# Sheets that contain bismuth: minimum direct gap, mean nearest-neighbour distance, energy above the bulk and effective electron mass

The data set covers 14 sheets that contain bismuth. For each of them it gives the minimum direct gap, mean nearest-neighbour distance, energy above the bulk and effective electron mass, calculated with r2SCAN+D3(BJ) using VASP.

| crystal | form | minimum direct gap (eV) | mean nearest-neighbour distance (Å) | energy above the bulk (J/m²) | electron mass (mₑ) |
|---|---|---|---|---|---|
| BiSbTe2Se | 3 layers | 0.55 | 3.00 | 0.30 | 0.097 |
| BiSb3Te5Se | 2 layers | 0.60 | 2.94 | 0.33 | 0.117 |
| BiSb5Te9 | 2 layers | 0.66 | 3.03 | 0.32 | 0.104 |
| Bi2Se3 | 3 layers | 0.75 | 2.90 | 0.32 | 0.118 |
| Bi2Te3 | 3 layers | 0.81 | 3.10 | 0.32 | 0.098 |
| Bi2Te2Se | 2 layers | 0.85 | 3.05 | 0.31 | 0.098 |
| Bi2Te2S | 2 layers | 0.94 | 3.02 | 0.31 | 0.100 |
| BiSbS3 | 2 layers | 1.28 | 2.53 | 0.27 | 0.321 |
| AgBiCl2O | single layer | 1.48 | 2.42 | 0.95 | 0.470 |
| AgBiP2Se6 | single layer | 1.86 | 2.33 | 0.29 | 0.531 |
| BiTeCl | single layer | 2.22 | 2.97 | 0.26 | 0.161 |
| BiTeI | single layer | 2.23 | 3.12 | 0.24 | 0.209 |
| BiI3 | single layer | 3.06 | 3.09 | 0.17 | 0.436 |
| BiBr3 | single layer | 3.51 | 2.88 | 0.17 | 0.539 |

At the top end of the effective electron mass range stands BiBr3 with 0.539 mₑ. The bottom end is BiSbTe2Se with 0.097 mₑ. A larger minimum direct gap usually goes with a larger effective electron mass in this table, with some exceptions. Not every pair follows this. Bi2Te2Se has a larger minimum direct gap than BiSb3Te5Se, 0.85 eV against 0.60 eV, yet its effective electron mass is smaller: 0.098 mₑ against 0.117 mₑ. Averaged over the 8 crystals that contain tellurium, the effective electron mass is 0.123 mₑ, against 0.403 mₑ for the rest.